# Crystals of space group P6/mmm: calculated formation energy, density of states near the Fermi level and mean nearest-neighbour distance

For 14 crystals of space group P6/mmm, the table lists the formation energy, density of states near the Fermi level and mean nearest-neighbour distance as computed with LDA. I ran all calculations in GPAW.

```
crystal   formation energy (eV/atom)  DOS within 0.2 eV of the Fermi level (states/eV per atom)  mean nearest-neighbour distance (Å)
TiNbB4                        −0.986                                                      0.232                               1.9597
Ta4Al3                        −0.188                                                      0.821                               2.6093
ScB2                          −0.922                                                      0.305                               2.0210
RbC8                          −0.055                                                      0.233                               1.6041
CaZn5                         −0.252                                                      0.319                               2.6080
ScGa2                         −0.634                                                      0.374                               2.6048
ZrNbB4                        −0.958                                                      0.224                               2.0114
RhPb                          −0.103                                                      0.357                               2.7480
Ti4Al3                        −0.372                                                      0.599                               2.5255
LaIr3Si2                      −0.925                                                      0.246                               2.5605
LaRu3Si2                      −0.619                                                      0.912                               2.5392
MgB2                          −0.147                                                      0.230                               1.9880
HfNbB4                        −0.951                                                      0.221                               2.0031
ZrB2                          −1.102                                                      0.101                               2.0404
```

In general, the mean nearest-neighbour distance is larger where the density of states near the Fermi level is higher, although the trend is not strict. Compare RbC8 and ZrB2. The density of states near the Fermi level of RbC8 is higher (0.233 states/eV per atom against 0.101 states/eV per atom), but its mean nearest-neighbour distance is smaller (1.6041 Å against 2.0404 Å), contrary to the tendency. Among the crystals, 6 contain boron. Their mean density of states near the Fermi level is 0.219 states/eV per atom, compared with 0.483 states/eV per atom for the others. Down the group, the density of states near the Fermi level drops at each step: TiNbB4 0.232 states/eV per atom, ZrNbB4 0.224 states/eV per atom, HfNbB4 0.221 states/eV per atom.